This page collects maximum gap near the Fermi level and maximum atomic spin moment for 10 point defects in crystals that contain nitrogen. All values come from HSE03 calculations in VASP. A relaxation with PBEsol provides the crystal structures for these calculations.

```
crystal     crystal structure                                              defect  max. gap near the Fermi level (eV)  max. spin moment of an atom (μB)
Y2AlN3                     R3  N vacancy (next to 1 Al and 3 Y), cell of 23 atoms                               0.961                              0.18
SiGe2Sn3N8               C2/m                          In-doped, cell of 28 atoms                               1.145                              0.15
SiGe5N8                    Pm          Ge vacancy (site 2 of 5), cell of 27 atoms                               1.510                              0.79
Al2GaN3                  P3m1                          Hg-doped, cell of 24 atoms                               1.975                              0.24
GaAl3N4                  P3m1                          Fe-doped, cell of 32 atoms                               2.851                              4.00
Mg2SiGeN4                  Pc          Mg vacancy (site 1 of 2), cell of 31 atoms                               3.285                              0.46
ScAl3N4                  P3m1                          Si-doped, cell of 32 atoms                               3.710                              0.14
CsCSN                    Pnma                                             12.5% B                               3.724                              0.45
Si2GeN4                P2_1/m                          Ga-doped, cell of 28 atoms                               4.176                              0.27
Si3N4                   I-43d                          Ga-doped, cell of 28 atoms                               4.837                              0.08
```

We find no clear link between maximum atomic spin moment and maximum gap near the Fermi level in these data. For maximum gap near the Fermi level, the values run between 0.961 eV for the N vacancy in Y2AlN3 and 4.837 eV for Ga-doped Si3N4.